**Crystals of space group P-6m2: elastic constant C44, elastic constant C12 and formation energy**

We calculated the elastic constant C44, elastic constant C12 and formation energy of 14 crystals of space group P-6m2 with SevenNet-0, using SevenNet 0.13.0. The results are summarized in the table.

```
crystal    C44 (GPa)  C12 (GPa)  formation energy (eV/atom)
Co6WMo         65.67        245                       −0.14
TiTaCN         47.39        160                       −0.84
Na6BiSb         5.54         16                       −0.41
LiSc4Pb         7.52         67                       −0.12
YCo4Ni         55.25        117                       −0.17
YFePt4         34.46        129                       −0.59
Y2GaInO6       72.89        120                       −2.66
TaRh6Mo        50.49        204                       −0.45
Hf3MoN4        83.93        195                       −1.37
Ti4TeSe3       72.44         46                       −0.98
InCu2Sb        19.18         75                       −0.01
TiCo2Ag        39.99        132                        0.10
ScAlBi2O6      74.16        142                       −2.16
ZrNb3N4       128.21        249                       −1.18
```

Of all entries, Y2GaInO6 shows the lowest formation energy, −2.66 eV/atom, while TiCo2Ag shows the highest, 0.10 eV/atom. On the whole, the elastic constant C44 and the formation energy move in opposite directions: a higher elastic constant C44 mostly goes with a lower formation energy.

One exception is Co6WMo. Its elastic constant C44 of 65.67 GPa is higher than the 34.46 GPa of YFePt4, but its formation energy, −0.14 eV/atom, is higher than that of YFePt4, −0.59 eV/atom. Compare Y2GaInO6 (elastic constant C44 72.89 GPa, formation energy −2.66 eV/atom) with Ti4TeSe3 (elastic constant C44 72.44 GPa, formation energy −0.98 eV/atom): the first property is nearly equal, the second is not.